Calculated values of bulk modulus, band gap and elastic constant C44 are given below for 6 crystals of the CsCl type. All calculations were performed with MS2 in VASP 6.6.1.

| crystal | bulk modulus (GPa) | band gap (eV) | C44 (GPa) |
|---|---|---|---|
| KI | 14.4 | 4.091 | 3.94 |
| RbI | 13.1 | 4.225 | 5.25 |
| CsI | 11.6 | 4.553 | 5.98 |
| ScAl | 81.3 | 0.000 | 104.34 |
| AlRh | 216.4 | 0.000 | 125.21 |
| AlNi | 178.7 | 0.000 | 136.54 |

Crystals with a larger band gap mostly have a lower bulk modulus. Averaged over the 3 crystals that contain iodine, the band gap is 4.290 eV. The remaining crystals average 0.000 eV. The band gap increases steadily down the group in the series KI 4.091 eV, RbI 4.225 eV, CsI 4.553 eV, in which only one element is varied.